We calculated the longitudinal speed of sound and Debye temperature for 11 crystals of space group P-6m2 that contain carbon with MACE-MPA-0 in MACE 0.3.16. The results are given in the table. Only the mean atomic mass was independent of the calculations, being fixed by the formula of each crystal.

```
crystal,longitudinal speed of sound (km/s),mean atomic mass (u),elastic Debye temperature (K)
TaVC2,7.35,64,626.1
Nb2VCN2,7.61,46,575.9
NbVC2,8.39,42,627.6
TiNbAlC,7.24,45,570.4
TaMoC2,6.70,75,474.9
ZrHfCN,6.51,74,527.1
ZrWC2,6.64,75,527.8
Li6SeC,5.58,17,417.6
In2CO,4.50,64,285.7
Ga2CO,6.45,42,446.8
Zr4SeC2S,6.75,62,513.0
```

On the whole, the Debye temperature was higher where the longitudinal speed of sound was higher. This did not hold for TaMoC2 and ZrHfCN. Although the longitudinal speed of sound was higher for TaMoC2 (6.70 km/s) than for ZrHfCN (6.51 km/s), the Debye temperature of TaMoC2 (474.9 K) was lower than that of ZrHfCN (527.1 K). The Debye temperature was highest for NbVC2 and lowest for In2CO, with values of 627.6 K and 285.7 K.